This report covers 8 point defects in crystals that contain zinc. Their distance to the site's neighbours, substitution energy and gap between filled and empty levels were obtained from r2SCAN+rVV10 calculations carried out with the unnamed code.

```
crystal     crystal structure                      defect  mean distance to neighbours (Å)  substitution energy (eV)  gap between filled and empty levels (eV)
ZnSe                 wurtzite  Si-doped, cell of 36 atoms                             2.63                      3.17                                       0.8
ZnTe              zinc blende  Rh-doped, cell of 32 atoms                             2.63                      2.00                                       0.5
Cu2ZnSnS4                 I-4  Ca-doped, cell of 32 atoms                             2.65                     −1.90                                       0.0
MgZn2Hg3O6               P3m1  Ga-doped, cell of 36 atoms                             1.88                     −1.72                                       0.0
Mg3Zn2CdO6               P31m  Li-doped, cell of 36 atoms                             1.95                      1.20                                       0.0
ZnHgSn2Sb4                I-4  In-doped, cell of 32 atoms                             2.81                     −0.18                                       0.0
ZnCu2SiTe4              I-42m  Ag-doped, cell of 32 atoms                             2.72                      0.83                                       0.0
ZnHgS2                   P3m1  As-doped, cell of 36 atoms                             2.48                      1.84                                       0.0
```

The substitution energy spans the range from −1.90 eV for Ca-doped Cu2ZnSnS4 to 3.17 eV for Si-doped ZnSe. There is a tendency in the table: a higher substitution energy mostly comes with a larger gap between filled and empty levels.